# Calculated effective electron mass, mean nearest-neighbour distance and formation energy of crystals of space group Pm

The table below lists the effective electron mass, mean nearest-neighbour distance and formation energy of 13 crystals of space group Pm, calculated with PBEsol in VASP. Note that the mean atomic mass column comes from the chemical formula, not from the calculations.

| crystal | electron mass (mₑ) | mean nearest-neighbour distance (Å) | formation energy (eV/atom) | mean atomic mass (u) |
|---|---|---|---|---|
| Si2GeSn3N8 | 0.230 | 1.84 | -0.27 | 43 |
| Ba4ClF7 | 0.493 | 2.59 | -3.68 | 60 |
| Al5InSbAs5 | 0.123 | 2.49 | -0.32 | 62 |
| BaSrTe2O6 | 1.641 | 2.04 | -2.02 | 58 |
| La8SeS7O4 | 0.655 | 2.56 | -2.72 | 74 |
| Ga5In3N8 | 0.095 | 1.98 | -0.37 | 50 |
| GeSn2N4 | 0.140 | 1.94 | 0.10 | 52 |
| Mg5Cd2Hg3TeSeS8 | 0.129 | 2.50 | -0.80 | 71 |
| NaLiLa2Sn4O12 | 0.443 | 2.11 | -2.25 | 49 |
| Al6Sb5As | 0.133 | 2.60 | -0.15 | 70 |
| NaLi3ScNbN4 | 0.464 | 2.05 | -0.95 | 24 |
| KAuH2S2 | 0.241 | 1.79 | -0.36 | 50 |
| Na8Tl2Br2ClF7 | 0.731 | 2.45 | -2.13 | 46 |

Ga5In3N8 shows the smallest effective electron mass (0.095 mₑ), and BaSrTe2O6 the largest (1.641 mₑ). On the whole, the effective electron mass runs against the formation energy: where the formation energy is higher, the effective electron mass is usually smaller. This does not hold for GeSn2N4 and Ga5In3N8. Although the formation energy of GeSn2N4 is higher (0.10 eV/atom compared with -0.37 eV/atom), its effective electron mass is larger (0.140 mₑ compared with 0.095 mₑ). For the 3 crystals that contain oxygen, the effective electron mass averages 0.913 mₑ. The remaining crystals average 0.278 mₑ. These results say nothing about whether all the crystals can be made, and a number of them are purely hypothetical.